## Change in volume per atom and gap between filled and empty levels for a set of nitrogen-doped crystals

The table lists the change in volume per atom and gap between filled and empty levels of 8 nitrogen-doped crystals, calculated with PBE in the unnamed plane-wave code.

```
crystal    crystal structure                                                               defect  change in volume (%)  gap between filled and empty levels (eV)
SnP2O7                   P-1                                            N-doped, cell of 40 atoms                   0.2                                     1.039
NbBiO4                  Pnna                                            N-doped, cell of 48 atoms                   0.7                                     0.674
Na6MgO4               P6_3mc                                            N-doped, cell of 44 atoms                   1.0                                     0.379
Y2O3                    C2/m                                            N-doped, cell of 30 atoms                   0.4                                     0.285
GaInCu2O4              P-6m2                                            N-doped, cell of 48 atoms                   0.1                                     0.000
ZnO                 wurtzite                                            N-doped, cell of 36 atoms                  -0.1                                     0.000
HfC                   P6_3mc                                            N-doped, cell of 32 atoms                  -0.7                                     0.000
MnO                     R-3m  N-doped, +4.5% biaxial strain in the (0001) plane, cell of 32 atoms                  -0.7                                     0.000
```

A larger change in volume per atom generally goes with a larger gap between filled and empty levels, although not in every case. A departure from this pattern appears for N-doped Na6MgO4 and N-doped SnP2O7. The change in volume per atom is larger for N-doped Na6MgO4 (1.0 %) than for N-doped SnP2O7 (0.2 %), yet the gap between filled and empty levels is smaller for N-doped Na6MgO4 (0.379 eV) than for N-doped SnP2O7 (1.039 eV).